### Band gaps of crystals of space group P-3m1, calculated values

Using the unnamed code with HSE03, the band gaps were calculated for 8 crystals of space group P-3m1, and the results are collected below. The structures used here are those obtained from an earlier relaxation with PBE. The mean atomic mass column follows from the formulas and is not an outcome of the calculations.

```
crystal   band gap (eV)  mean atomic mass (u)
Cd3TeS2            0.00                 88.16
SrCd2As2           0.67                 92.46
Pb3TeS2            0.89                135.55
SrCd2P2            1.29                 74.88
LiCuB2C2           1.34                 19.35
YAl2N3             1.45                 30.82
YIn2N3             1.54                 60.09
YGa2N3             2.03                 45.06
```

As a rule, though not without exception, the crystals with a larger band gap show a lower mean atomic mass. The tendency does not hold for Pb3TeS2 and Cd3TeS2. Although Pb3TeS2 has a larger band gap (0.89 eV, against 0.00 eV for Cd3TeS2), its mean atomic mass of 135.55 u is higher than the 88.16 u of Cd3TeS2. The band gap is not monotonic along the series YAl2N3 1.45 eV, YGa2N3 2.03 eV, YIn2N3 1.54 eV, in which only one element changes down its group.